# Table: formation energy and minimum direct gap of crystals of space group Amm2

Using VASP 6.6.1 at the PBEsol level, we calculated the formation energy and minimum direct gap of 9 crystals of space group Amm2. The values are listed below.

```
crystal      formation energy (eV/atom)  minimum direct gap (eV)
KBC7                             −0.116                     0.48
AlGaIn2AsP3                      −0.302                     0.71
MgZn2CdSe4                       −0.722                     1.19
TaPb2AsO6                        −1.765                     1.39
HfSnPb2O6                        −2.080                     2.33
SrCaTi2O6                        −3.253                     2.40
TaGe2BiO6                        −1.679                     2.80
MgCdS2O8                         −1.730                     4.20
HfGeO4                           −2.507                     4.47
```

The largest minimum direct gap here is that of HfGeO4, 4.47 eV, and the smallest is found for KBC7, 0.48 eV. The minimum direct gap and the formation energy broadly move in opposite directions. A crystal with a larger minimum direct gap will usually have a lower formation energy, though not always. TaGe2BiO6 and TaPb2AsO6 go against this tendency. The minimum direct gap is larger for TaGe2BiO6 (2.80 eV) than for TaPb2AsO6 (1.39 eV), whereas the formation energy of TaGe2BiO6, −1.679 eV/atom, is higher than that of TaPb2AsO6, −1.765 eV/atom. Whether all of these crystals can be made is not something this type of calculation can answer, and some exist only on paper.